## Calculated minimum direct gaps for crystals of space group I-4

For 8 crystals of space group I-4, PBEsol calculations in FLEUR yield the minimum direct gaps shown in the table. A prior PBE relaxation fixes the structures used here. We take the mean atomic mass from the formula. It is not a calculation result.

```json
[
  {"crystal": "SiGeO4", "mean atomic mass (u)": 27.45, "minimum direct gap (eV)": 4.6},
  {"crystal": "Si9Sn", "mean atomic mass (u)": 37.15, "minimum direct gap (eV)": 1.1},
  {"crystal": "Si9Pb", "mean atomic mass (u)": 46.00, "minimum direct gap (eV)": 1.0},
  {"crystal": "MgCu2SnS4", "mean atomic mass (u)": 49.79, "minimum direct gap (eV)": 0.2},
  {"crystal": "BaSrZrSnO6", "mean atomic mass (u)": 53.09, "minimum direct gap (eV)": 3.7},
  {"crystal": "AlCuSiSe4", "mean atomic mass (u)": 62.07, "minimum direct gap (eV)": 1.6},
  {"crystal": "BaSrSnPbO6", "mean atomic mass (u)": 64.69, "minimum direct gap (eV)": 0.5},
  {"crystal": "GeSnSe4", "mean atomic mass (u)": 84.54, "minimum direct gap (eV)": 1.3}
]
```

In this set the minimum direct gap does not follow the mean atomic mass in any clear way. Crystals that contain oxygen, 3 in all, average 2.9 eV in minimum direct gap, against 1.0 eV for the remainder. The minimum direct gap ranges from 0.2 eV for MgCu2SnS4 up to 4.6 eV for SiGeO4.